The following table contains the calculated maximum zone-centre phonon frequency without LO shift and lattice parameter a for 8 crystals of the NiAs type. All values were obtained with HISS in the unnamed plane-wave code.

```
crystal	max. phonon at Γ, no LO shift (cm⁻¹)	a (Å)
NbS	399.5	3.262
NbTe	207.7	3.631
NbSe	246.7	3.394
TiSn	280.3	3.906
NbN	722.8	2.940
TiGe	325.8	3.593
TiS	355.8	3.204
TiSi	451.0	2.844
```

The maximum zone-centre phonon frequency without LO shift was highest for NbN (722.8 cm⁻¹) and lowest for NbTe (207.7 cm⁻¹). In most cases, a higher maximum zone-centre phonon frequency without LO shift was accompanied by a smaller lattice parameter a. For NbS and TiS, the relation was reversed: NbS had the higher maximum zone-centre phonon frequency without LO shift (399.5 cm⁻¹, compared with 355.8 cm⁻¹), yet its lattice parameter a (3.262 Å) was larger than that of TiS (3.204 Å). In the series NbS 399.5 cm⁻¹, NbSe 246.7 cm⁻¹, NbTe 207.7 cm⁻¹, where only one element changed down a group, the maximum zone-centre phonon frequency without LO shift decreased at each step.